## Computed volume per atom and minimum optical phonon frequency for a set of crystals of three elements

Using VASP 6.6.1 at the PBEsol level, we calculated the volume per atom and minimum optical phonon frequency of 14 crystals of three elements. The results are tabulated below. The mean atomic mass column is taken from the formula rather than from the calculations.

| crystal | structure | volume per atom (Å³) | mean atomic mass (u) | min. optical phonon at Γ (cm⁻¹) |
|---|---|---|---|---|
| Ti5VC6 | C2/m | 9.7 | 30 | 241.2 |
| MgZnO2 | Pc | 11.9 | 30 | 100.8 |
| CsMg4P3 | P4/mmm | 24.6 | 40 | 40.9 |
| Sc3ZnC | Pm-3m | 17.8 | 42 | 111.6 |
| NbAlC | P4/nmm | 13.0 | 44 | 124.1 |
| B4SbAs3 | Cm | 14.7 | 49 | 113.6 |
| NbWO4 | Cmmm | 11.3 | 57 | 127.5 |
| Ga3SbP4 | I-42m | 22.2 | 57 | 42.5 |
| V2FeRu | P4/mmm | 12.3 | 65 | 138.8 |
| TaNbC2 | Pmm2 | 11.3 | 74 | 109.4 |
| Ta2VC3 | Immm | 10.3 | 75 | 143.6 |
| TaBiO4 | Cmmm | 14.1 | 76 | −89.4 |
| FePtSi2 | P2_1 | 12.3 | 77 | 89.2 |
| AlInBi2 | R3m | 34.9 | 140 | 26.9 |

Crystals with a larger volume per atom generally have a lower minimum optical phonon frequency, although the trend is not without exceptions. For B4SbAs3 and FePtSi2 the pattern is reversed: B4SbAs3 has the larger volume per atom (14.7 Å³ vs 12.3 Å³) but the higher minimum optical phonon frequency (113.6 cm⁻¹ vs 89.2 cm⁻¹). Of the crystals listed, Ti5VC6 has the highest minimum optical phonon frequency (241.2 cm⁻¹) and TaBiO4 the lowest (−89.4 cm⁻¹). The mean minimum optical phonon frequency is 174.5 cm⁻¹ among the 3 crystals that contain vanadium and 72.5 cm⁻¹ among the rest. A negative value in the table denotes an imaginary frequency, which indicates that the structure is not stable in this form.